Below you'll find volume per atom and density for 8 crystals of space group P4/mmm. These are calculated values. I used the unnamed code with PBE. The mean atomic mass column comes straight from the formula, not from the calculations.

<table>
<tr><th>crystal</th><th>volume per atom (Å³)</th><th>mean atomic mass (u)</th><th>density (g/cm³)</th></tr>
<tr><td>Ca3As</td><td>45.17</td><td>48.79</td><td>1.8</td></tr>
<tr><td>Sn3Br</td><td>28.40</td><td>109.01</td><td>6.4</td></tr>
<tr><td>Ge3Sn2</td><td>25.10</td><td>91.06</td><td>6.0</td></tr>
<tr><td>ScGa2AsP2</td><td>21.71</td><td>53.55</td><td>4.1</td></tr>
<tr><td>Zr2NbN3</td><td>16.91</td><td>52.90</td><td>5.2</td></tr>
<tr><td>Al2B2As</td><td>14.53</td><td>30.10</td><td>3.4</td></tr>
<tr><td>Ru2Si2N</td><td>13.92</td><td>54.46</td><td>6.5</td></tr>
<tr><td>Si2B2C</td><td>10.67</td><td>17.96</td><td>2.8</td></tr>
</table>

Crystals with a higher mean atomic mass mostly have a higher density as well. It's a tendency, not a rule. Ca3As and Al2B2As go against this. Ca3As has the higher mean atomic mass of the two (48.79 u against 30.10 u), but its density is lower: 1.8 g/cm³ against 3.4 g/cm³. Ca3As comes out less dense than Al2B2As. Its atoms are heavier, but its volume per atom is larger: 45.17 Å³ against 14.53 Å³. That is the whole reason. Ca3As has the lowest density here, 1.8 g/cm³. At the other end is Ru2Si2N, with 6.5 g/cm³. The 3 crystals that contain arsenic have a mean density of 3.1 g/cm³. The others average 5.4 g/cm³. A similar mean atomic mass doesn't mean a similar density. ScGa2AsP2 has 53.55 u and Ru2Si2N has 54.46 u, yet their densities are 4.1 g/cm³ and 6.5 g/cm³.